Crystals of space group P4/mmm that contain tungsten: elastic constant C13 and bulk modulus

The numbers below are calculated, not measured: elastic constant C13 and bulk modulus for 9 crystals of space group P4/mmm that contain tungsten, obtained with PET-OMat-S in UPET 0.3.1.

```
crystal  C13 (GPa)  bulk modulus (GPa)
ReW3        222.01               302.4
Pt2WMo      195.44               270.2
Rh2WMo      179.65               270.1
TaW2Mo      175.57               257.5
Nb3W        162.56               197.0
Ta2WMo3     162.13               240.2
K2ZrWO6      58.17               145.5
W2TeO9       -1.46               189.2
CrW2O9       -7.08               153.5
```

The highest bulk modulus in the table belongs to ReW3 (302.4 GPa). The lowest belongs to K2ZrWO6 (145.5 GPa). Elastic constant C13 and bulk modulus broadly move in the same direction in this set: a higher elastic constant C13 tends to come with a higher bulk modulus. For Nb3W and Ta2WMo3, the elastic constant C13 is 162.56 GPa and 162.13 GPa, and the bulk modulus is 197.0 GPa and 240.2 GPa. Here the crystal with the higher elastic constant C13 has the lower bulk modulus, against the tendency. The mean bulk modulus is 162.7 GPa for the 3 crystals that contain oxygen and 256.2 GPa for all the others.